## Computed transverse speed of sound and formation energy, crystals of space group Amm2

Entries: 11 crystals of space group Amm2. Columns: transverse speed of sound and formation energy, as calculated with PBEsol in the unnamed code.

| crystal | transverse speed of sound (km/s) | formation energy (eV/atom) |
|---|---|---|
| Ti3Nb3Si4 | 4.430 | −0.814 |
| Ti3Ta3Si4 | 3.716 | −0.794 |
| Ga4As3P | 3.005 | −0.331 |
| La2InSi | 2.113 | −0.591 |
| Y3BiSe2O4 | 2.274 | −2.607 |
| TiNbAl4 | 4.456 | −0.399 |
| TiTa2N3 | 4.251 | −1.400 |
| Al4SiSnO10 | 4.755 | −2.702 |
| Hf3Ta5N8 | 3.604 | −1.452 |
| Zr2TeSe | 3.037 | −1.139 |
| Nb3CN2 | 4.588 | −0.968 |

- Of all entries, Al4SiSnO10 has the highest transverse speed of sound at 4.755 km/s, while La2InSi has the lowest at 2.113 km/s.
- Knowing the formation energy of a crystal here says little about its transverse speed of sound.
- Mean transverse speed of sound: 4.491 km/s for the 3 crystals that contain niobium, 3.344 km/s for the rest.